**Density and mean nearest-neighbour distance of crystals of space group P4_2/mnm**

Collected here are 16 crystals of space group P4_2/mnm together with their density and mean nearest-neighbour distance, as calculated in UPET with PET-OMAD-S. The mean atomic mass listed here follows from the formula and is not an outcome of the calculations.

\begin{tabular}{lrrr}
\hline
crystal & mean atomic mass (u) & density (g/cm³) & mean nearest-neighbour distance (Å) \\
\hline
Ta2Al & 129.63 & 12.9 & 2.640 \\
HgS & 116.33 & 7.3 & 2.496 \\
MgTe & 75.95 & 3.6 & 2.773 \\
Ga3Fe & 66.25 & 7.1 & 2.346 \\
Ti2InNi2 & 65.59 & 7.5 & 2.530 \\
MgTa2O6 & 53.58 & 7.8 & 1.989 \\
SnO2 & 50.24 & 6.8 & 2.067 \\
CdF2 & 50.14 & 5.4 & 2.222 \\
V2MoS6 & 43.35 & 4.3 & 2.270 \\
NbO2 & 41.63 & 5.9 & 2.007 \\
Li2PtF6 & 35.88 & 5.4 & 1.961 \\
CaNb2O6 & 35.76 & 4.8 & 2.015 \\
CaC2 & 21.37 & 2.1 & 1.660 \\
MgO & 20.15 & 2.7 & 1.958 \\
MgC2 & 16.11 & 2.1 & 1.550 \\
BeO & 12.51 & 2.9 & 1.618 \\
\hline
\end{tabular}

The density and the mean atomic mass largely go together: a higher density usually comes with a higher mean atomic mass. Not every pair fits, however. Compared with MgTe, NbO2 has the higher density, 5.9 g/cm³ against 3.6 g/cm³, and still its mean atomic mass of 41.63 u is lower than the 75.95 u of MgTe. The lower density of MgTe compared with NbO2 comes entirely from the space its atoms occupy. Its atoms are heavier on average, but its volume per atom of 34.85 Å³, against 11.67 Å³ for NbO2, more than offsets this, as density is mass per atom divided by volume per atom. The same departure appears when BeO is set against CaC2, since BeO has the higher density of the two (2.9 g/cm³ versus 2.1 g/cm³) while its mean atomic mass is lower, at 12.51 u as opposed to 21.37 u. That CaC2 is less dense than BeO despite its heavier atoms is explained by its larger volume per atom, 16.87 Å³ compared with 7.15 Å³. Because density equals the mean atomic mass over the volume per atom, the extra room wins.